### Point defects in crystals that contain nitrogen: calculated outward shift of the neighbours and maximum shift of a host atom

The outward shift of the neighbours and maximum shift of a host atom shown here for 10 point defects in crystals that contain nitrogen were not measured but calculated, with PBEsol as implemented in VASP 6.6.1.

| crystal | crystal structure | defect | mean outward shift of neighbours (Å) | max. shift of a host atom (Å) |
|---|---|---|---|---|
| ScInN2 | Pmc2_1 | Sc vacancy, cell of 31 atoms | 0.23 | 0.33 |
| AlGaAsN | P3m1 | Ga vacancy, cell of 35 atoms | 0.15 | 0.44 |
| Al3AsPN | Imm2 | N vacancy, cell of 29 atoms | 0.15 | 0.28 |
| Zr2Ti3N5 | C2/m | Zr-on-Ti antisite (site 1 of 2), cell of 30 atoms | 0.06 | 0.06 |
| HfTi2N3 | P-3m1 | Hf-on-Ti antisite, cell of 24 atoms | 0.03 | 0.05 |
| Zr2HfTiN4 | I4/mmm | Ti-on-Hf antisite, cell of 32 atoms | -0.02 | 0.03 |
| SiGe5N8 | Pm | N vacancy (site 1 of 8), cell of 27 atoms | -0.09 | 0.34 |
| Al2Ga3InN6 | P3m1 | N vacancy (site 1 of 6), cell of 35 atoms | -0.10 | 0.19 |
| Ga2PN | P3m1 | P vacancy (site 1 of 2), cell of 31 atoms | -0.14 | 0.46 |
| Al2PN | R3m | N-on-P antisite, cell of 28 atoms | -0.31 | 0.35 |

Among these crystals, the N-on-P antisite in Al2PN had the smallest outward shift of the neighbours (-0.31 Å) and the Sc vacancy in ScInN2 the largest (0.23 Å). For these crystals, the maximum shift of a host atom was not a useful guide to the outward shift of the neighbours, as the two showed no clear relation.